The 15 crystals of space group Cmcm in the following table were each treated with r2SCAN in the unnamed plane-wave code, and the table shows the calculated density of states near the Fermi level and electron mean free path at 300 K.

```
crystal,DOS within 0.2 eV of the Fermi level (states/eV per atom),electron mean free path at 300 K (nm)
V3Mo,1.29,2.82
TiV2C,0.65,3.27
ZrV2C,0.69,3.63
Nb3Mo,1.00,4.57
Ta3Mo,0.97,4.64
TiAl2,0.66,4.89
MoB,0.42,6.45
TiB,0.47,7.29
ScSi2,0.35,7.82
Ni2W,0.41,10.54
Ta3Ru,0.46,11.58
NiB,0.27,12.09
InAg2,0.26,16.76
TaB,0.20,17.57
NiCu2,0.44,41.28
```

There is a general tendency for the electron mean free path at 300 K to fall as the density of states near the Fermi level rises: a higher density of states near the Fermi level mostly goes with a shorter electron mean free path at 300 K. The trend does not hold everywhere. Compare Ta3Mo and TiV2C, with a density of states near the Fermi level of 0.97 states/eV per atom and 0.65 states/eV per atom respectively. Although Ta3Mo has the higher density of states near the Fermi level, its electron mean free path at 300 K of 4.64 nm is longer than the 3.27 nm found for TiV2C. The density of states near the Fermi level decreases steadily along the series V3Mo 1.29 states/eV per atom, Nb3Mo 1.00 states/eV per atom, Ta3Mo 0.97 states/eV per atom, in which a single element is replaced by the next one down its group.